### Defect formation energy, maximum shift of a host atom and outward shift of the neighbours across a set of point defects in crystals that contain aluminium

Using UPET at the PET-OMAD-S level, we computed the defect formation energy, maximum shift of a host atom and outward shift of the neighbours of 9 point defects in crystals that contain aluminium. The table collects these results.

```json
[
  {"crystal": "AlBSbAs", "crystal structure": "Pmm2", "defect": "Sb-on-As antisite, cell of 32 atoms", "defect formation energy (eV)": 0.59, "max. shift of a host atom (Å)": 0.16, "mean outward shift of neighbours (Å)": 0.143},
  {"crystal": "Al3GaSb2P2", "crystal structure": "P-4m2", "defect": "Al-on-Ga antisite, cell of 32 atoms", "defect formation energy (eV)": 0.02, "max. shift of a host atom (Å)": 0.02, "mean outward shift of neighbours (Å)": 0.011},
  {"crystal": "Ti4AlInC2", "crystal structure": "P-6m2", "defect": "Ti-on-In antisite, −1.5% biaxial strain in the (0001) plane, cell of 32 atoms", "defect formation energy (eV)": 0.74, "max. shift of a host atom (Å)": 0.02, "mean outward shift of neighbours (Å)": -0.004},
  {"crystal": "AlGa5Ru6", "crystal structure": "Pmmm", "defect": "Ru vacancy (next to 8 Ga), cell of 23 atoms", "defect formation energy (eV)": 0.23, "max. shift of a host atom (Å)": 0.03, "mean outward shift of neighbours (Å)": -0.014},
  {"crystal": "AlMo3", "crystal structure": "Pm-3n", "defect": "Al vacancy, cell of 31 atoms", "defect formation energy (eV)": 3.16, "max. shift of a host atom (Å)": 0.03, "mean outward shift of neighbours (Å)": -0.032},
  {"crystal": "Al6Cu2Ru", "crystal structure": "P-3m1", "defect": "Cu vacancy, cell of 35 atoms", "defect formation energy (eV)": 0.78, "max. shift of a host atom (Å)": 0.72, "mean outward shift of neighbours (Å)": -0.072},
  {"crystal": "Al2BiSb", "crystal structure": "Pm", "defect": "Sb vacancy (site 1 of 3), cell of 23 atoms", "defect formation energy (eV)": 3.07, "max. shift of a host atom (Å)": 0.81, "mean outward shift of neighbours (Å)": -0.259},
  {"crystal": "AlGa4As5", "crystal structure": "Cm", "defect": "Ga vacancy (site 4 of 4), cell of 29 atoms", "defect formation energy (eV)": 3.19, "max. shift of a host atom (Å)": 0.31, "mean outward shift of neighbours (Å)": -0.288},
  {"crystal": "AlGa5Sb6", "crystal structure": "C222", "defect": "Ga vacancy (site 3 of 3), cell of 23 atoms", "defect formation energy (eV)": 2.17, "max. shift of a host atom (Å)": 0.37, "mean outward shift of neighbours (Å)": -0.333}
]
```

In most cases, the crystal with the larger outward shift of the neighbours has the lower defect formation energy. A counterexample is found in the Al vacancy in AlMo3 and the Ga vacancy in AlGa5Sb6: −0.032 Å against −0.333 Å in outward shift of the neighbours, so the Al vacancy in AlMo3 has the larger outward shift of the neighbours, but 3.16 eV against 2.17 eV in defect formation energy, so its defect formation energy is higher. The outward shift of the neighbours ranges from −0.333 Å for the Ga vacancy in AlGa5Sb6 to 0.143 Å for the Sb-on-As antisite in AlBSbAs. The defect energies are for neutral defects, with atoms exchanged with the pure elements.